The density, volume per atom and minimum direct gap of 11 crystals of space group P-6m2 were computed at the LDA level with GPAW. The table below gives the results. The mean atomic mass column followed directly from each formula and was not calculated.

```
crystal   density (g/cm³)  volume per atom (Å³)  minimum direct gap (eV)  mean atomic mass (u)
BN                    2.4                 8.603                    4.324                    12
Al2SeS                3.1                22.292                    2.219                    41
GaBS2                 3.6                16.514                    2.237                    36
BaCaH4                3.7                13.430                    2.076                    30
BaLiP                 4.1                23.890                    0.501                    58
Sc2BrNF2              4.4                13.891                    1.910                    37
GaInSeS               5.1                24.147                    0.600                    74
GaSe                  5.3                23.469                    0.742                    74
Y5GaN6                5.3                15.496                    1.052                    50
InSe                  5.8                27.692                    0.203                    97
WMoO4                 8.7                10.997                    1.323                    57
```

The volume per atom mostly rose with the mean atomic mass across the table. Against this, WMoO4 had a higher mean atomic mass than GaBS2 (57 u and 36 u), while its volume per atom was smaller (10.997 Å³ and 16.514 Å³).